### Minimum direct gaps for a set of crystals of space group R-3

Given: the minimum direct gaps of 10 crystals of space group R-3, as calculated with LDA in SIESTA. The structures had been relaxed beforehand with a different method, PBEsol. The mean atomic mass follows directly from the formula and is not a calculated value.

```
crystal    minimum direct gap (eV)  mean atomic mass (u)
Al2O3                          5.7                    20
AlGaO3                         4.2                    29
LiNbO3                         3.9                    30
ScGaO3                         4.3                    33
LiNbS3                         1.0                    39
ScInO3                         3.4                    42
GaInO3                         1.9                    47
CdWF6                          0.8                    51
CdSnO3                         1.1                    56
Ba2TaBiO6                      2.5                    76
```

Al2O3 has the largest minimum direct gap in the table, 5.7 eV. CdWF6 has the smallest minimum direct gap, 0.8 eV. As a tendency, the minimum direct gap is smaller where the mean atomic mass is higher. Ba2TaBiO6 and LiNbS3 go against it. Although the mean atomic mass of Ba2TaBiO6 (76 u) is higher than that of LiNbS3 (39 u), its minimum direct gap (2.5 eV) is larger than the 1.0 eV of LiNbS3.